Crystals of two elements and their calculated elastic constant C12, density and transverse speed of sound

The elastic constant C12, density and transverse speed of sound of the 7 crystals of two elements in the following table are calculated values, obtained with r2SCAN+D4 as implemented in the unnamed plane-wave code. Unlike the other columns, the mean atomic mass is derived from the formula rather than calculated.

```
crystal    structure  C12 (GPa)  density (g/cm³)  transverse speed of sound (km/s)  mean atomic mass (u)
Bi5Sb3           R3m       27.8             8.56                              1.49                 176.3
InAs     zinc blende       47.0             5.59                              2.28                  94.9
AgBr     zinc blende       33.6             5.20                              0.56                  93.9
GaAs     zinc blende       52.4             5.35                              3.01                  72.3
CuBr     zinc blende       48.1             5.35                              1.43                  71.7
AlAs     zinc blende       57.3             3.73                              3.48                  51.0
BAs      zinc blende       68.8             5.26                              5.15                  42.9
```

The elastic constant C12 is highest for BAs, at 68.8 GPa, and lowest for Bi5Sb3, at 27.8 GPa. There is a general tendency for the mean atomic mass to be lower in crystals whose elastic constant C12 is higher. This is not without exceptions. InAs, whose elastic constant C12 of 47.0 GPa is higher than that of AgBr (33.6 GPa), has a mean atomic mass of 94.9 u, which is higher than the 93.9 u of AgBr.